# A table of linear thermal expansion coefficient at 300 K, Young's modulus, Poisson's ratio and elastic constant C44 for crystals of the CsCl type

For 9 crystals of the CsCl type, the linear thermal expansion coefficient at 300 K, Young's modulus, Poisson's ratio and elastic constant C44 were calculated with PET-OMAD-S in UPET, and the table gathers the results.

| crystal | linear thermal expansion at 300 K (×10⁻⁶/K) | Young's modulus (GPa) | Poisson's ratio | C44 (GPa) |
|---|---|---|---|---|
| SrMg | 26.0 | 29.57 | 0.2517 | 19.1 |
| LuHg | 17.1 | 75.93 | 0.3321 | 37.5 |
| MgSc | 16.0 | 59.61 | 0.2887 | 49.3 |
| LuZn | 13.9 | 95.32 | 0.2843 | 50.2 |
| ScCd | 14.0 | 78.27 | 0.3130 | 55.4 |
| InRh | 12.3 | 89.49 | 0.4053 | 80.6 |
| GaRh | 12.8 | 168.40 | 0.3507 | 84.2 |
| BeRh | 9.9 | 269.75 | 0.2840 | 95.2 |
| AlRh | 9.5 | 253.34 | 0.2781 | 112.7 |

- Of all the crystals listed, SrMg has the largest linear thermal expansion coefficient at 300 K (26.0 ×10⁻⁶/K) and AlRh the smallest linear thermal expansion coefficient at 300 K (9.5 ×10⁻⁶/K).
- Sorting the table by linear thermal expansion coefficient at 300 K reveals a broad trend: crystals with a larger linear thermal expansion coefficient at 300 K mostly have a lower elastic constant C44.
- One pair that goes against it is ScCd and LuZn. Although ScCd has the larger linear thermal expansion coefficient at 300 K, 14.0 ×10⁻⁶/K compared with 13.9 ×10⁻⁶/K, its elastic constant C44 of 55.4 GPa is higher than the 50.2 GPa of LuZn.
- A mean linear thermal expansion coefficient at 300 K of 11.1 ×10⁻⁶/K for the 4 crystals that contain rhodium stands against 17.4 ×10⁻⁶/K for all the others.
- No simple trend in linear thermal expansion coefficient at 300 K appears down the group: AlRh 9.5 ×10⁻⁶/K, GaRh 12.8 ×10⁻⁶/K, InRh 12.3 ×10⁻⁶/K.